**Maximum shift of a host atom and defect formation energy of point defects in crystals that contain yttrium, calculated values**

For 10 point defects in crystals that contain yttrium, we calculated the maximum shift of a host atom and defect formation energy with PET-MAD-S 1.6, using UPET 0.3.1. The results are given below.

```
crystal	crystal structure	defect	max. shift of a host atom (Å)	defect formation energy (eV)
Y3Au4	R-3	N interstitial, cell of 29 atoms	0.321	-0.49
YSc2AlN4	P2/m	Al vacancy, cell of 31 atoms	0.251	6.29
Y10Si3Ge3	P-62m	Y vacancy (next to 3 Ge), cell of 31 atoms	0.203	2.69
YRu3B2	P6/mmm	B vacancy, cell of 35 atoms	0.174	2.23
LaY3Al8	P-4m2	Y vacancy (next to 12 Al and 4 Y), cell of 23 atoms	0.171	2.46
YSc2In2N5	R3m	N vacancy (next to 3 In and 3 Sc), cell of 29 atoms	0.144	2.42
Ca2Y2As2C	P-6m2	C vacancy, cell of 27 atoms	0.128	0.50
YSc2N3	P-3m1	Y vacancy, cell of 23 atoms	0.121	8.21
YIn3N4	Pm-3m	Y vacancy, cell of 31 atoms	0.073	10.30
YGa2	P6/mmm	Y vacancy, cell of 23 atoms	0.025	1.16
```

The maximum shift of a host atom spans from 0.025 Å for the Y vacancy in YGa2 to 0.321 Å for the N interstitial in Y3Au4. The maximum shift of a host atom and the defect formation energy show no clear relation in this set. The defects are neutral, and their energies refer to atoms exchanged with the pure elements.